The table below gives band gap and electronic permittivity for 8 crystals that contain hydrogen, calculated with PBEsol using Quantum ESPRESSO 7.5. Before these calculations, all structures had been relaxed with PBE. The mean atomic mass is included for reference. It follows from the formula and involves no calculation of the crystal.

| crystal | mean atomic mass (u) | band gap (eV) | electronic relative permittivity |
|---|---|---|---|
| Li2PtH4 (I4/mmm) | 30.43 | 1.800 | 4.815 |
| CdHSeCl (P6_3mc) | 56.96 | 1.579 | 4.295 |
| NaLiPtH4 (I-4m2) | 32.72 | 2.093 | 4.014 |
| CdHClO (P6_3mc) | 41.22 | 2.312 | 3.584 |
| Na2PtH4 (I4/mmm) | 35.01 | 2.063 | 3.571 |
| NaHO (Cmcm) | 13.33 | 2.757 | 2.385 |
| H4NF (P6_3mc) | 6.17 | 6.075 | 1.781 |
| AsH4F (P6_3mc) | 16.33 | 4.983 | 1.648 |

The electronic permittivity ranges from 1.648 for AsH4F to 4.815 for Li2PtH4. The band gap and the electronic permittivity mostly move in opposite directions: a larger band gap usually comes with a lower electronic permittivity. Li2PtH4 and CdHSeCl go against this tendency. Li2PtH4 has the larger band gap of the two (1.800 eV against 1.579 eV), yet its electronic permittivity (4.815) is higher than that of CdHSeCl (4.295). The mean electronic permittivity is 4.133 among the 3 crystals that contain platinum and 2.739 among the others.